The work function and mean nearest-neighbour distance of films with (100) faces

The table lists the work function and mean nearest-neighbour distance of 8 films with (100) faces. All values were calculated with PBEsol in the unnamed plane-wave code.

```
crystal,crystal structure,film,work function (eV),mean nearest-neighbour distance (Å)
InTlBi2(100),Pmma,4.8 Å,3.889,3.2285
CaMnBi2(100),P4/nmm,9.0 Å,3.632,2.8374
Ag2Mo3(100),C2/m,20.4 Å,4.127,2.5542
Cu5Ir(100),C2/m,12.5 Å,5.140,2.5210
Al4CuRu(100),I422,11.9 Å,4.173,2.4897
FeAs2(100),–,"10 Å, As at the surface",4.727,2.2829
Co2Si(100),Pnma,7.2 Å,4.549,2.2735
FeCoB2(100),Pmn2_1,7.5 Å,5.149,1.9236
```

Crystals with a larger work function mostly have a smaller mean nearest-neighbour distance. This is a tendency, not a strict rule. Compare Cu5Ir(100) with Co2Si(100). The work function of Cu5Ir(100) is larger, 5.140 eV against 4.549 eV. But the mean nearest-neighbour distance of Cu5Ir(100) is larger, 2.5210 Å against 2.2735 Å. Cu5Ir(100) and FeCoB2(100) are a useful pair. They share nearly the same work function (5.140 eV and 5.149 eV). Yet their mean nearest-neighbour distance is clearly different (2.5210 Å and 1.9236 Å).